# Computed density and volume per atom for selected crystals of two elements

The values in the table were not taken from experiment but calculated with PBE in VASP 6.6.1: they gave the density and volume per atom of 10 crystals of two elements. The column for mean atomic mass did not come from the calculations. It was worked out from the formula.

| crystal | structure | density (g/cm³) | volume per atom (Å³) | mean atomic mass (u) |
|---|---|---|---|---|
| ZnH5 | I4/mmm | 1.66 | 11.7 | 12 |
| Al2Cu | Cm | 3.94 | 16.5 | 39 |
| YF | wurtzite | 4.32 | 20.8 | 54 |
| BeTe | P4_2/mbc | 3.27 | 34.7 | 68 |
| GaAs5 | P-62m | 6.03 | 20.4 | 74 |
| RbPd | P2_1/m | 4.46 | 35.7 | 96 |
| Sn4Se3 | P4/nmm | 6.03 | 28.0 | 102 |
| Bi3As2 | Pn-3m | 7.47 | 34.5 | 155 |
| Bi3Sb2 | P-3m1 | 8.38 | 34.5 | 174 |
| TaW | rock salt | 15.58 | 19.4 | 182 |

Reading down the column, we found the highest density for TaW (15.58 g/cm³) and the lowest density for ZnH5 (1.66 g/cm³). Crystals with a higher density mostly had a higher mean atomic mass as well, though the tendency was not strict.

One exception was Al2Cu. Its density of 3.94 g/cm³ was higher than the 3.27 g/cm³ of BeTe, but its mean atomic mass of 39 u was lower than the 68 u of BeTe. For BeTe the mean atomic mass was higher than for Al2Cu, but the density was lower. The volume per atom explained this: 34.7 Å³ for BeTe, 16.5 Å³ for Al2Cu. With density equal to mean atomic mass over volume per atom, the larger volume gave BeTe the lower value.

As is usual for PBE, the volumes were probably slightly too large and the densities slightly too low.